### Comparison of surface energy, minimum direct gap and ionisation energy across films with (010) faces

For 11 films with (010) faces, the surface energy, minimum direct gap and ionisation energy were calculated with LDA in VASP 6.6.1. The results follow.

```
crystal          crystal structure    film  surface energy (J/m²)  minimum direct gap (eV)  ionisation energy (eV)
AlIn3As4(010)                   Cm  10.5 Å                  0.686                    0.868                    5.17
Bi3SbTe5Se(010)                 Cm   8.6 Å                  0.511                    0.447                    4.80
YTaO4(010)                    P2/c  10.7 Å                  0.964                    4.273                    7.90
MgZn2S3(010)                    Cc  17.2 Å                  0.685                    2.563                    6.21
GaAlAs2(010)                    Cm   7.9 Å                  0.762                    1.625                    5.56
Na2SO4(010)                   Fddd   7.1 Å                  0.566                    4.421                    6.69
Ga3AlAs4(010)                   Cm   6.0 Å                  0.787                    0.811                    5.55
SrLiSb(010)                   Pnma   7.1 Å                  0.778                    1.085                    3.52
CdSb(010)                     Pbca   4.1 Å                  0.428                    1.171                    4.70
TiSiO4(010)                   Cmmm   6.2 Å                  1.087                    1.370                    8.05
NbAlO4(010)                   Cmmm   6.5 Å                  0.556                    2.915                    7.39
```

A larger minimum direct gap generally goes with a higher ionisation energy. The trend does not hold for Na2SO4(010) against TiSiO4(010). Although Na2SO4(010) has a larger minimum direct gap, 4.421 eV compared with 1.370 eV, its ionisation energy of 6.69 eV is lower than the 8.05 eV of TiSiO4(010).